I have now computed ionisation energy, band gap and surface energy for 6 films with (001) faces with PBE+D3(BJ), running CP2K, and the results are collected in the following table.

```
crystal,crystal structure,film,ionisation energy (eV),band gap (eV),surface energy (J/m²)
CsGaS2(001),C2/c,8.3 Å,5.246,2.6,0.507
SrCuO2(001),Cmcm,3.9 Å,4.175,0.4,1.073
MgO(001),rock salt,4.2 Å,5.322,3.4,1.391
AlInO3(001),C2/m,11.7 Å,6.546,0.9,1.676
TeO2(001),P4_32_12,7.4 Å,6.366,2.8,0.493
SrS(001),rock salt,14.9 Å,4.540,2.8,0.595
```

I looked for a trend between surface energy and band gap but found none that is clear in these data.